Below are 11 crystals that contain thallium, each with its maximum zone-centre phonon frequency without LO shift, minimum optical phonon frequency and volume per atom as calculated with SevenNet-l3i5 in SevenNet.

```
crystal,"max. phonon at Γ, no LO shift (cm⁻¹)",min. optical phonon at Γ (cm⁻¹),volume per atom (Å³)
Tl2CO (P3m1),451,45.03,18.89
Ca6MgTl (R-3m),160,23.81,34.63
Tl12Br8NF (P4/m),379,-36.71,35.11
Tl3IrF6 (Fm-3m),493,-83.05,20.24
VTl2CS (P-6m2),491,39.47,19.09
TaTlPb2O6 (Fm-3m),802,-187.63,14.95
LiTlRu2 (I4/mmm),439,-53.79,15.66
Al2TlCuO4 (P-6m2),758,27.71,11.81
AlTlH4 (P4/mmm),1431,49.87,12.73
GaTlCu2S4 (I-4),305,64.78,20.97
Rb6AlTlO6 (Cm),648,20.14,22.24
```

- The maximum zone-centre phonon frequency without LO shift ranges from 160 cm⁻¹ for Ca6MgTl up to 1431 cm⁻¹ for AlTlH4.
- Crystals with a higher maximum zone-centre phonon frequency without LO shift mostly have a smaller volume per atom.
- LiTlRu2 and Rb6AlTlO6 are one counterexample. The maximum zone-centre phonon frequency without LO shift of Rb6AlTlO6 (648 cm⁻¹) is higher than that of LiTlRu2 (439 cm⁻¹), but the volume per atom of Rb6AlTlO6 (22.24 Å³) is larger than that of LiTlRu2 (15.66 Å³).
- Another pair that does not fit is Tl3IrF6 and Tl2CO. With 493 cm⁻¹ against 451 cm⁻¹, Tl3IrF6 has the higher maximum zone-centre phonon frequency without LO shift. Its volume per atom, however, is larger: 20.24 Å³ for Tl3IrF6 against 18.89 Å³ for Tl2CO.
- Of the crystals here, 3 contain aluminium. The maximum zone-centre phonon frequency without LO shift averages 946 cm⁻¹ among them and 440 cm⁻¹ among the rest.

Read a minus sign in the frequency column as an imaginary frequency. That tells us the structure, as set up, is not stable.